The table below lists 19 crystals of space group Fmm2 with their formation energy and band gap, all of them calculated with LDA in CP2K.

```
crystal       formation energy (eV/atom)  band gap (eV)
Zn8SeS7                          −0.5291           0.00
Fe3CoB2                          −0.3571           0.00
BP                                0.0174           0.00
AlB2P3                            0.1614           0.00
Ti2AlNiCu12                      −0.0787           0.00
Si2Ge2Sn3Pb                       0.1554           0.00
Si2Ge3Sn3                         0.0839           0.00
Cs2In2Br3Cl3                     −1.6150           0.50
GaCd2AgSe2S2                     −0.5472           0.52
Cs2Ga2Br3Cl3                     −1.5922           0.60
B8SbN7                           −0.6209           0.81
MgCu2SiSe2S2                     −0.6625           1.15
Cs2Al2Br3Cl3                     −1.6884           1.18
Al3GaAs2P2                       −0.5124           1.23
AlGa3As2P2                       −0.4169           1.26
B8AsN7                           −0.9703           1.76
B8PN7                            −1.1135           2.00
AlB2N3                           −1.2120           2.25
BN                               −1.5714           3.34
```

Of all the crystals here, the formation energy is highest for AlB2P3 (0.1614 eV/atom) and lowest for Cs2Al2Br3Cl3 (−1.6884 eV/atom). Looking across the table, a larger band gap tends to come with a lower formation energy. An exception is AlGa3As2P2: its band gap is larger than that of Cs2In2Br3Cl3 (1.26 eV against 0.50 eV), yet its formation energy is higher (−0.4169 eV/atom against −1.6150 eV/atom). The 3 crystals that contain chlorine have a mean formation energy of −1.6319 eV/atom, while the others average −0.5109 eV/atom.